### Calculated mean nearest-neighbour distance and elastic constant C12 for crystals of space group Pm-3m

Below are mean nearest-neighbour distance and elastic constant C12 of 9 crystals of space group Pm-3m. All values come from PBEsol calculations in SIESTA 5.4.2.

```
crystal  mean nearest-neighbour distance (Å)  C12 (GPa)
WO                                     2.052        201
NbO                                    2.097        105
Zr3TiN4                                2.248        122
YRh3B                                  2.252        108
Sc3InN4                                2.265        119
Hf3TaC4                                2.280        116
La3SnO                                 2.716         51
La3InN                                 2.756         39
La3InB                                 2.850         31
```

The mean nearest-neighbour distance and the elastic constant C12 largely run against each other: a larger mean nearest-neighbour distance usually comes with a lower elastic constant C12. An exception: the mean nearest-neighbour distance of Sc3InN4 is larger than that of NbO (2.265 Å against 2.097 Å), whereas its elastic constant C12 is higher (119 GPa against 105 GPa). Separating the 3 crystals that contain lanthanum gives a mean elastic constant C12 of 40 GPa for them and 128 GPa for the rest.